For 14 films that contain hafnium, we calculated electron affinity, band gap and ionisation energy with HSE06@PBE, using GPAW 26.7.0. The results are given in the following table. The geometries were taken from an earlier relaxation with PBE.

```
crystal          crystal structure                     film  electron affinity (eV)  band gap (eV)  ionisation energy (eV)
Li2HfF6(11-20)               P-31m                   10.1 Å                   2.374          7.041                    9.42
HfSiO4(110)               I4_1/amd                   11.7 Å                   2.911          6.268                    9.18
HfGeO4(100)                  I-4m2                    3.9 Å                   4.371          4.752                    9.12
HfSnO4(100)                P-42_1m                    7.3 Å                   5.141          3.868                    9.01
HfO2(100)                   Pca2_1                   10.5 Å                   2.346          5.951                    8.30
ZrHfSeO3(010)                    –  10 Å, Se at the surface                   3.881          3.097                    6.98
CaHfO2F2(11-20)                R3m                    7.4 Å                   1.242          5.707                    6.95
HfSnS4(110)                   Imma                   10.4 Å                   4.987          1.878                    6.87
ZrHfO4(010)                   Pmmn                    5.4 Å                   1.671          4.389                    6.06
Hf2S3O(001)                   P2_1                   19.7 Å                   3.330          2.411                    5.74
Y2HfO5(001)                   Cmcm                    5.4 Å                   1.273          3.988                    5.26
Ba2HfO4(001)                I4/mmm                   20.4 Å                   0.823          4.077                    4.90
HfSiC2(11-20)                 P3m1                    8.3 Å                   2.617          1.406                    4.02
SrHfCO(11-20)                  R3m                    6.9 Å                   1.763          1.503                    3.27
```

Of all entries, SrHfCO(11-20) shows the lowest ionisation energy, 3.27 eV, and Li2HfF6(11-20) the highest, 9.42 eV. When the crystals are compared pairwise, the one with the higher ionisation energy mostly has the larger band gap too. An exception is found in HfSnS4(110) and Ba2HfO4(001). The ionisation energy is 6.87 eV for HfSnS4(110) and 4.90 eV for Ba2HfO4(001), so HfSnS4(110) has the higher ionisation energy, while its band gap, 1.878 eV, is smaller than that of Ba2HfO4(001), 4.077 eV. Although HfSiO4(110) and HfSnO4(100) are very close in ionisation energy, at 9.18 eV and 9.01 eV, their values of the band gap, 6.268 eV and 3.868 eV, are clearly apart.